## Point defects in crystals that contain carbon and their density of states near the Fermi level and maximum shift of a host atom

Calculations with GPAW at the PBEsol level furnish the density of states near the Fermi level and maximum shift of a host atom of the 6 point defects in crystals that contain carbon collected in the following table.

```
crystal  crystal structure                                                     defect  DOS within 0.4 eV of the Fermi level (states/eV per atom)  max. shift of a host atom (Å)
Nb2SnC            P6_3/mmc                               Nb vacancy, cell of 31 atoms                                                        0.5                           0.10
WSiC2                 P3m1  Si-on-C antisite (next to 3 Si and 1 W), cell of 32 atoms                                                        0.4                           0.69
ScTaC2                R-3m                               Ta vacancy, cell of 27 atoms                                                        0.3                           0.11
SiGe2C                P3m1                          Si interstitial, cell of 37 atoms                                                        0.2                           2.18
Si4Ge3C               Amm2                 Si vacancy (next to 1 C), cell of 31 atoms                                                        0.2                           0.70
Si2GeC                 R3m                          Ge interstitial, cell of 29 atoms                                                        0.2                           1.65
```

Of the crystals in the table, the Si interstitial in SiGe2C has the largest maximum shift of a host atom, at 2.18 Å, and the Nb vacancy in Nb2SnC the smallest, at 0.10 Å. In most cases, the crystal with the higher density of states near the Fermi level of a given pair is the one with the smaller maximum shift of a host atom. Compare the Si-on-C antisite in WSiC2 with the Ta vacancy in ScTaC2: the density of states near the Fermi level is higher for the Si-on-C antisite in WSiC2 (0.4 states/eV per atom, against 0.3 states/eV per atom), whereas the maximum shift of a host atom is larger (0.69 Å, against 0.11 Å). Averaged over the 3 crystals that contain germanium, the maximum shift of a host atom is 1.51 Å, compared with 0.30 Å for the others.